## The density, volume per atom and formation energy of crystals that contain carbon

The following table gives calculated density, volume per atom and formation energy for 10 crystals that contain carbon. The calculations used PBE as implemented in VASP.

| crystal | structure | density (g/cm³) | volume per atom (Å³) | formation energy (eV/atom) |
|---|---|---|---|---|
| Si2Ge3Pb2C | Amm2 | 6.1 | 24.0 | 0.333 |
| GePb4C3 | Amm2 | 8.6 | 22.7 | 1.270 |
| Si5Sn2C3 | Cm | 4.2 | 16.4 | 0.227 |
| Nb4Cr2C3 | P-3m1 | 7.4 | 12.8 | −0.317 |
| Ga4C3 | R-3m | 5.9 | 12.7 | 0.501 |
| Hf2TaSi9C12 | P31m | 5.5 | 11.7 | −0.107 |
| Ta2NbSi9C12 | P31m | 5.1 | 11.5 | −0.049 |
| TaV3C4 | P-6m2 | 7.0 | 11.4 | −0.384 |
| Nb4C3N | Pm-3m | 7.9 | 11.1 | −0.728 |
| TiTa2WC2N2 | P3m1 | 12.3 | 10.9 | −0.586 |

Of all entries, the highest formation energy belongs to GePb4C3 (1.270 eV/atom) and the lowest formation energy to Nb4C3N (−0.728 eV/atom). Crystals with a higher formation energy generally have a larger volume per atom as well. Ga4C3 has a higher formation energy than Si5Sn2C3 (0.501 eV/atom against 0.227 eV/atom), yet its volume per atom is smaller, at 12.7 Å³ against 16.4 Å³. Of the entries, 3 contain niobium. Their formation energy averages −0.365 eV/atom, against 0.179 eV/atom for the others.